**Calculated shear modulus, density, volume per atom and Debye temperature for crystals that contain tungsten**

The shear modulus, density, volume per atom and Debye temperature given below were computed for 10 crystals that contain tungsten at the SevenNet-0 level, with SevenNet 0.13.0 used for all runs. These results say nothing about whether all the crystals can be produced. Some of them are purely hypothetical.

```
crystal,shear modulus (GPa),density (g/cm³),volume per atom (Å³),elastic Debye temperature (K)
ReW7 (C2/m),35,19.021,16.1,183
TaW2Mo (F-43m),42,16.181,16.5,213
WN (NiAs type),132,15.940,10.3,442
CoW (R-3m),56,15.086,13.4,274
Rh2W (Cmcm),57,14.762,14.6,272
RuW2MoC4 (Pmm2),82,12.149,10.5,398
WSiC2 (Pmc2_1),72,8.966,10.9,427
Zr2TaWSi4 (Pm),52,8.447,16.2,328
HfWSiGeO8 (Imm2),87,7.707,10.6,509
BaSrCuWO6 (I-4),42,6.951,13.6,344
```

In terms of shear modulus, WN comes out on top with 132 GPa, and ReW7 at the bottom with 35 GPa. Where a crystal has a larger volume per atom than another, its shear modulus is in most cases lower. An exception is found for TaW2Mo and ReW7: TaW2Mo has the larger volume per atom of the two (16.5 Å³ against 16.1 Å³), yet its shear modulus is higher (42 GPa against 35 GPa). The shear modulus of WN (132 GPa) and that of RuW2MoC4 (82 GPa) differ clearly, even though their volume per atom is almost the same (10.3 Å³ and 10.5 Å³).